Volume per atom, formation energy and density of states near the Fermi level for a set of crystals that contain silicon

We calculate the volume per atom, formation energy and density of states near the Fermi level of 15 crystals that contain silicon with LDA, using GPAW 26.7.0, and collect the values in the table below. LDA usually gives volumes slightly smaller than measured, and so densities slightly too high.

```
crystal      structure  volume per atom (Å³)  formation energy (eV/atom)  DOS within 0.2 eV of the Fermi level (states/eV per atom)
ZrTiSi4           Amm2                14.851                     -0.7047                                                      0.228
Ni2Pd2Si3Ge         Pm                13.286                     -0.5213                                                      0.247
Ti3NbSi2Ge2       Pmmm                14.825                     -0.5111                                                      0.609
MnSi             P2_13                10.919                     -0.5288                                                      0.880
ZrPd2Si2        I4/mmm                15.233                     -0.8653                                                      0.540
Si5C3            P-4m2                11.959                      0.0423                                                      0.206
Pd4Si3Ge            Pm                14.588                     -0.5923                                                      0.276
CoPdSi4         P4/mmm                13.765                     -0.4704                                                      0.208
WMoSi2Ge2         Amm2                13.849                     -0.3021                                                      0.138
WMoSi4            C2/m                13.127                     -0.5023                                                      0.085
Nb3Co3Si2Ge        P-6                13.040                     -0.6500                                                      0.885
Zr2TiWSi4           Pm                15.348                     -0.6861                                                      0.522
Zn3SiTe           Pmmm                20.253                      0.2372                                                      0.302
CoPtSi4         P4/mmm                13.883                     -0.5594                                                      0.203
Si5C              P3m1                16.294                      0.2781                                                      0.132
```

Zn3SiTe has the largest volume per atom in the table, 20.253 Å³, and MnSi has the smallest, 10.919 Å³. Across the table, the formation energy gives no clear indication of the volume per atom.